## Data for crystals that contain oxygen: band gaps

In the table below, 10 crystals that contain oxygen are listed together with their band gaps, which were calculated with PBEsol+D3(BJ) using GPAW. The crystal structures had been relaxed with r2SCAN+D3(BJ) before these calculations. The mean atomic mass is determined by the formula alone and does not come from the calculations.

| crystal | structure | band gap (eV) | mean atomic mass (u) |
|---|---|---|---|
| Bi2Te2O | P4/nmm | 0.366 | 137.83 |
| CuSn3O4 | P4mm | 0.000 | 60.46 |
| MgSn5O6 | P4mm | 0.408 | 59.49 |
| AuO2F6 | P-1 | 0.000 | 38.11 |
| Te2H3C4NO | P-1 | 0.000 | 30.57 |
| CdH2O2 | P-3m1 | 1.594 | 29.28 |
| SiO2 | CdI2 type | 6.224 | 20.03 |
| ZnH2O2 | P-3m1 | 2.464 | 19.88 |
| GaN5O14 | I-4 | 1.300 | 18.19 |
| H2SO3 | P1 | 5.292 | 13.68 |

For most entries, a larger band gap is accompanied by a lower mean atomic mass. Bi2Te2O and AuO2F6 run against this tendency. Although Bi2Te2O has the larger band gap (0.366 eV, compared with 0.000 eV for AuO2F6), its mean atomic mass of 137.83 u is higher than the 38.11 u of AuO2F6.